# Results for crystals of space group R-3m: lattice parameter c, bulk modulus, volume per atom and density

The lattice parameter c, bulk modulus, volume per atom and density of 6 crystals of space group R-3m were computed with HSE06. VASP 6.6.1 was used for all runs, and the table shows the results.

```
crystal,c (Å),bulk modulus (GPa),volume per atom (Å³),density (g/cm³)
ScCuS2,21.03,68.18,21.99,3.260
Mg2Al3GaO8,14.22,199.28,9.66,4.019
ScInS2,22.38,52.18,22.77,4.082
ScCuSe2,22.25,55.20,25.32,4.368
CuScO2,17.11,146.29,12.87,4.531
Mg2AlGa3O8,14.26,191.26,10.14,4.826
```

Mg2Al3GaO8 has the highest bulk modulus in the table, 199.28 GPa. ScInS2 has the lowest, 52.18 GPa. The bulk modulus and the lattice parameter c rank the crystals in opposite orders throughout. The mean bulk modulus is 178.94 GPa for the 3 crystals that contain oxygen, and 58.52 GPa for the others.